The table below lists the formation energy, maximum atomic spin moment and density of 16 crystals that contain titanium, which I calculated with PBE in VASP.

| crystal | formation energy (eV/atom) | max. spin moment of an atom (μB) | density (g/cm³) |
|---|---|---|---|
| TiNbCrN3 (Imm2) | −1.055 | 2.252 | 6.642 |
| TiCrN2 (P3m1) | −0.857 | 2.115 | 4.620 |
| Ti2CrCN2 (P3m1) | −1.083 | 2.085 | 5.489 |
| BaTi3O6 (P4/mmm) | −2.663 | 1.451 | 5.146 |
| Ti2VMoO8 (Cmm2) | −2.563 | 1.399 | 4.755 |
| Zr2TiVN4 (P4mm) | −1.489 | 1.191 | 6.420 |
| KTi2TaO6 (P4mm) | −2.581 | 1.140 | 4.782 |
| Ti2VGeO8 (Cmm2) | −2.478 | 0.884 | 4.673 |
| LiTiC2O6 (R32) | −1.839 | 0.840 | 2.853 |
| SrHfTi2O6 (R32) | −2.929 | 0.647 | 6.362 |
| TiNbO4 (P-4m2) | −2.674 | 0.481 | 5.369 |
| TiWSn6 (C2/m) | 0.350 | 0.454 | 8.646 |
| TiNbAl4 (F222) | −0.169 | 0.321 | 4.105 |
| Hf2TiS6 (Immm) | −1.089 | 0.280 | 5.711 |
| ZrTi2NbO8 (P-1) | −3.003 | 0.255 | 4.845 |
| TiAl2Co2W (C222_1) | −0.326 | 0.091 | 8.368 |

In this set, the maximum atomic spin moment and the density appear to vary independently of each other. Of the crystals in the table, 3 contain chromium. Their mean maximum atomic spin moment is 2.151 μB, against 0.726 μB for the remaining ones. With PBE, volumes tend to come out slightly larger than measured ones, which makes the densities slightly too low.